# Calculated density and mean nearest-neighbour distance for crystals that contain tellurium

For 13 crystals that contain tellurium I give here the density and mean nearest-neighbour distance. The values come from my own calculations with PBE, run in CP2K 2026.2.

| crystal | density (g/cm³) | mean nearest-neighbour distance (Å) |
|---|---|---|
| Sc2TeO2 (I4/mmm) | 5.027 | 2.345 |
| Zr2TeS3 (C2) | 3.274 | 2.479 |
| Mn2TeS (R3m) | 4.151 | 2.510 |
| Mg2TeS (P-4m2) | 3.046 | 2.591 |
| GeSb2Te2S2 (Imm2) | 4.728 | 2.647 |
| Cd2TeS (P-4m2) | 5.090 | 2.682 |
| InCuTe2 (I-42d) | 5.678 | 2.684 |
| CdHg2Te3 (C2) | 7.322 | 2.776 |
| Ge2SnTeSe2 (P3m1) | 5.602 | 2.813 |
| TiWTe8 (P422) | 6.813 | 2.865 |
| Ge4Bi3SbTe10 (Pm) | 6.282 | 2.881 |
| BaSrTi2Te6 (P-6m2) | 5.584 | 2.992 |
| Sn2TeS (P4/mmm) | 5.545 | 3.096 |

A larger mean nearest-neighbour distance mostly goes with a higher density in this table. The density of Sn2TeS is lower than that of CdHg2Te3 (5.545 g/cm³ against 7.322 g/cm³), even though Sn2TeS has the larger mean nearest-neighbour distance (3.096 Å against 2.776 Å). Another case that does not fit is Mg2TeS compared with Sc2TeO2. With 2.591 Å against 2.345 Å, Mg2TeS has the larger mean nearest-neighbour distance, and still its density of 3.046 g/cm³ is lower than the 5.027 g/cm³ I obtain for Sc2TeO2. The highest density in the table belongs to CdHg2Te3 (7.322 g/cm³), the lowest to Mg2TeS (3.046 g/cm³).